### Results for point defects in crystals that contain tin: defect formation energy and density of states near the Fermi level

With Quantum ESPRESSO 7.5, the defect formation energy and density of states near the Fermi level were computed at the PBEsol level for 12 point defects in crystals that contain tin, which are collected in the following table.

<table>
<tr><th>crystal</th><th>crystal structure</th><th>defect</th><th>defect formation energy (eV)</th><th>DOS within 0.4 eV of the Fermi level (states/eV per atom)</th></tr>
<tr><td>AuPd3Sn2</td><td>P-3m1</td><td>Pd vacancy (14-fold site), cell of 35 atoms</td><td>0.800</td><td>0.372</td></tr>
<tr><td>AuSn2</td><td>fluorite</td><td>Sn interstitial, cell of 25 atoms</td><td>1.446</td><td>0.467</td></tr>
<tr><td>LaSn3</td><td>Cu3Au type</td><td>Sn interstitial, cell of 33 atoms</td><td>1.720</td><td>0.531</td></tr>
<tr><td>Zr3Hf4Sn</td><td>Pmm2</td><td>Zr vacancy (site 1 of 3), cell of 31 atoms</td><td>2.477</td><td>1.029</td></tr>
<tr><td>Sn4Te3SeS4</td><td>R3m</td><td>S vacancy (site 1 of 2), cell of 23 atoms</td><td>1.372</td><td>0.335</td></tr>
<tr><td>Ti5Sn3</td><td>P6_3/mcm</td><td>Sn vacancy, cell of 31 atoms</td><td>3.684</td><td>1.040</td></tr>
<tr><td>GeSn</td><td>P3m1</td><td>Sn vacancy (site 1 of 3), cell of 23 atoms</td><td>2.472</td><td>0.260</td></tr>
<tr><td>SiGe2Sn</td><td>R3m</td><td>Si-on-Ge antisite (next to 3 Si and 1 Sn), cell of 28 atoms</td><td>0.153</td><td>0.083</td></tr>
<tr><td>AgPd2Sn2</td><td>P3m1</td><td>Sn-on-Pd antisite (next to 3 Ag, 3 Pd and 5 Sn), cell of 30 atoms</td><td>2.357</td><td>0.326</td></tr>
<tr><td>Si3Sn2</td><td>R3m</td><td>Sn-on-Si antisite (site 6 of 6), cell of 30 atoms</td><td>−0.675</td><td>0.139</td></tr>
<tr><td>HfWSi4Sn2O16</td><td>P-4m2</td><td>Hf-on-Si antisite (site 2 of 3), cell of 24 atoms</td><td>−0.419</td><td>0.186</td></tr>
<tr><td>Si4Ge5Sn</td><td>R3m</td><td>Si vacancy (site 3 of 4), cell of 29 atoms</td><td>2.473</td><td>0.211</td></tr>
</table>

Of all entries, the Sn vacancy in Ti5Sn3 has the highest defect formation energy, at 3.684 eV, and the Sn-on-Si antisite in Si3Sn2 the lowest, at −0.675 eV. For most crystals in the table, a higher density of states near the Fermi level is accompanied by a higher defect formation energy. One deviation is found for the Pd vacancy in AuPd3Sn2 and the Si vacancy in Si4Ge5Sn. The density of states near the Fermi level is 0.372 states/eV per atom for the Pd vacancy in AuPd3Sn2 and 0.211 states/eV per atom for the Si vacancy in Si4Ge5Sn, while the defect formation energy is 0.800 eV and 2.473 eV, so the defect formation energy of the Pd vacancy in AuPd3Sn2 is lower despite its higher density of states near the Fermi level. An additional exception is observed when the Sn interstitial in AuSn2 is compared with the Sn vacancy in GeSn. The density of states near the Fermi level of the Sn interstitial in AuSn2 is higher (0.467 states/eV per atom against 0.260 states/eV per atom), whereas its defect formation energy (1.446 eV) is lower than that of the Sn vacancy in GeSn (2.472 eV).